**Calculated minimum optical phonon frequency, shear modulus and elastic constant C11 of crystals of three elements**

The following table holds calculated minimum optical phonon frequency, shear modulus and elastic constant C11 for 8 crystals of three elements. The calculations used PET-MAD-S 1.6 and were run in UPET. Mean atomic masses are given by the formula of each crystal and are not calculated results.

```
crystal   structure  mean atomic mass (u)  min. optical phonon at Γ (cm⁻¹)  shear modulus (GPa)  C11 (GPa)
TaNbB2       P4/mmm                    74                           169.31                  146      428.1
TiTa2Si2     P4/mbm                    93                           107.83                  128      337.8
ScTiIr4       F-43m                   144                           -83.34                   93      342.1
Na3Li2F5       R-3m                    18                            83.42                   31       90.6
Ga2InSb3      I-4m2                   103                            48.39                   25       83.7
GeSnPb4        P3m1                   170                            19.66                   14       60.2
KInBr2        P-3m1                    78                            30.26                    7       22.9
Pb2SbBr      P4/mmm                   154                           -42.35                    7       48.2
```

A higher elastic constant C11 is, for the most part, accompanied by a higher shear modulus. The tendency does not hold for ScTiIr4 and TiTa2Si2. Although ScTiIr4 has a higher elastic constant C11 (342.1 GPa, compared with 337.8 GPa), its shear modulus is lower: 93 GPa against 128 GPa.

The table follows the usual convention of reporting imaginary phonon frequencies as negative values. Any such value indicates that the structure is unstable in the form considered.